Crystals that contain gallium: density, volume per atom and band gap

The table lists density, volume per atom and band gap for 7 crystals that contain gallium, calculated with r2SCANh in VASP 6.6.1.

```
crystal       structure  density (g/cm³)  volume per atom (Å³)  band gap (eV)
Ga3As2N           I-4m2             5.67                18.222          0.379
NaGa2AgSe4          I-4             4.75                25.590          2.122
NaGaSe2           I-42d             3.97                26.200          2.972
Ga3As2P           I-4m2             4.96                21.746          1.905
GaAs        zinc blende             5.33                22.545          1.557
Ga3SbAs2          I-4m2             5.42                24.529          0.934
GaAgSe2           I-42d             5.62                24.764          1.432
```

The density and the band gap tend to move in opposite directions across the table. Compare GaAgSe2 with Ga3SbAs2: density 5.62 g/cm³ and 5.42 g/cm³, band gap 1.432 eV and 0.934 eV. Here the higher density comes with the larger band gap. With densities of 5.67 g/cm³ and 5.62 g/cm³, Ga3As2N and GaAgSe2 are almost equal in density, while their band gaps of 0.379 eV and 1.432 eV differ clearly.